Calculated distance to the site's neighbours, density of states near the Fermi level and change in volume per atom of point defects in crystals that contain nitrogen

The following table holds calculated distance to the site's neighbours, density of states near the Fermi level and change in volume per atom for 11 point defects in crystals that contain nitrogen. The calculations used LDA and were run in GPAW.

| crystal | crystal structure | defect | mean distance to neighbours (Å) | DOS within 0.4 eV of the Fermi level (states/eV per atom) | change in volume (%) |
|---|---|---|---|---|---|
| ZrHfN2 | P-6m2 | 25% Se | 2.72 | 0.417 | 15.42 |
| TiMo3N4 | P-3m1 | 25% S | 2.40 | 0.499 | 10.41 |
| WN | WC type | 25% Sb | 2.34 | 0.357 | 10.31 |
| HfN | rock salt | 12.5% S | 2.43 | 0.267 | 6.05 |
| Zr2HfN3 | P-3m1 | 16.7% F | 2.49 | 0.387 | 3.27 |
| TiN | rock salt | 12.5% Sc | 2.13 | 0.387 | 1.91 |
| HfTiN2 | P4/mmm | 25% C | 2.18 | 0.341 | 1.47 |
| ZrTiN2 | P3m1 | 16.7% C | 2.14 | 0.330 | 1.17 |
| ScN | rock salt | 12.5% Hf | 2.20 | 0.098 | 0.20 |
| MoN | P6_3/mmc | 25% Zn | 2.15 | 0.246 | -0.67 |
| ZrN | rock salt | 12.5% V | 2.20 | 0.354 | -3.01 |

The highest density of states near the Fermi level in the table belongs to TiMo3N4 with 25% S, the lowest density of states near the Fermi level to ScN with 12.5% Hf. A larger change in volume per atom is, for the most part, accompanied by a higher density of states near the Fermi level. Compare HfN with 12.5% S and ZrN with 12.5% V: the first has the larger change in volume per atom, 6.05 % against -3.01 %, but its density of states near the Fermi level is lower, 0.267 states/eV per atom against 0.354 states/eV per atom.